### Distance to the site's neighbours and density of states near the Fermi level in point defects in crystals that contain niobium

For 6 point defects in crystals that contain niobium, the distance to the site's neighbours and density of states near the Fermi level were calculated with WC using GPAW 26.7.0, and the results are collected in the following table.

| crystal | crystal structure | defect | mean distance to neighbours (Å) | DOS within 0.4 eV of the Fermi level (states/eV per atom) |
|---|---|---|---|---|
| NbSiC2 | P3m1 | 25% N | 2.024 | 0.4 |
| TiNbN2 | Pmm2 | 25% C | 2.198 | 0.7 |
| NbN | WC type | 25% Sn, +0.75% biaxial strain in the (0001) plane | 2.328 | 0.3 |
| NbSeS | – | 25% P, sheet | 2.453 | 0.8 |
| Nb | bcc | 12.5% V | 2.808 | 1.4 |
| Nb3Ir | Pm-3n | 25% Pt | 2.879 | 0.8 |

The highest density of states near the Fermi level in the table belongs to Nb with 12.5% V (1.4 states/eV per atom), while NbN with 25% Sn has the lowest (0.3 states/eV per atom). A larger distance to the site's neighbours usually goes together with a higher density of states near the Fermi level in this table. Not every pair follows this rule. With 2.328 Å against 2.024 Å, NbN with 25% Sn has a larger distance to the site's neighbours than NbSiC2 with 25% N, but its density of states near the Fermi level is lower: 0.3 states/eV per atom compared with 0.4 states/eV per atom.